# Crystals of four elements: maximum atomic spin moments

PW91 calculations in VASP supply the maximum atomic spin moments for the 12 crystals of four elements of this table. All structures come from an earlier relaxation with PBEsol. Unlike the other columns, the mean atomic mass follows directly from the formula.

| crystal | mean atomic mass (u) | max. spin moment of an atom (μB) |
|---|---|---|
| VCo4W3P4 (Pm) | 80.2 | 0.000 |
| TiNbV2S8 (Pm) | 41.6 | 0.622 |
| RhMoS2O2 (Cmmm) | 49.2 | 0.727 |
| BaSrRu2O6 (Imm2) | 52.3 | 1.131 |
| Ba2RuPbO6 (P4/mmm) | 67.9 | 1.791 |
| FeCo4W3P4 (Pm) | 80.6 | 1.796 |
| MnCo4W3P4 (Pm) | 80.5 | 2.367 |
| MnCo5NiPt (Immm) | 75.4 | 2.804 |
| Fe3Ni4Pd3Pt2 (P2/m) | 92.6 | 3.039 |
| VFeNi3Pd3 (P-4m2) | 75.3 | 3.064 |
| K2MnAgF6 (Fm-3m) | 35.5 | 3.728 |
| MnCdSeS (R3m) | 69.6 | 4.178 |

The mean atomic mass does not follow the maximum atomic spin moment in any clear way here. Crystals that contain manganese, 4 in number, average 3.269 μB in maximum atomic spin moment. The remaining ones average 1.521 μB.